### The substitution energy and change in volume per atom of silver-doped crystals that contain copper

Calculations with r2SCAN in VASP gave the substitution energy and change in volume per atom of 10 silver-doped crystals that contain copper. The table below shows the results.

| crystal | crystal structure | defect | substitution energy (eV) | change in volume (%) |
|---|---|---|---|---|
| Cu2HgSnS4 | I-42m | Ag-doped, cell of 32 atoms | 0.06 | −0.84 |
| Cu2HgBr4 | I-42m | Ag-doped, cell of 35 atoms | −0.06 | −0.76 |
| AlCuO2 | P6_3/mmc | Ag-doped, cell of 32 atoms | 0.62 | 1.35 |
| CdCu2SnTe4 | I-42m | Ag-doped, cell of 32 atoms | 0.07 | 1.43 |
| GaCd2CuS4 | I-42m | Ag-doped, cell of 40 atoms | 0.19 | 1.44 |
| CuPd | CsCl type | Ag-doped, cell of 32 atoms | 0.12 | 1.46 |
| Al2Cu | CdI2 type | Ag-doped, cell of 27 atoms | 0.39 | 1.57 |
| NiCu | P4/mmm | Ag-doped, cell of 32 atoms | 0.49 | 2.02 |
| Cu | fcc | Ag-doped, cell of 27 atoms | 0.54 | 2.04 |
| Cu3Ge | P6_3/mmc | Ag-doped, cell of 24 atoms | 0.62 | 2.44 |

Crystals with a larger change in volume per atom mostly have a higher substitution energy as well. The tendency does not hold for Ag-doped Al2Cu and Ag-doped AlCuO2. The change in volume per atom of Ag-doped Al2Cu is larger: 1.57 % against 1.35 %. But its substitution energy is lower: 0.39 eV against 0.62 eV. The smallest change in volume per atom is found for Ag-doped Cu2HgSnS4, with −0.84 %. The largest is found for Ag-doped Cu3Ge, with 2.44 %. Only neutral defects are considered. The pure elements serve as the source and sink of the exchanged atoms.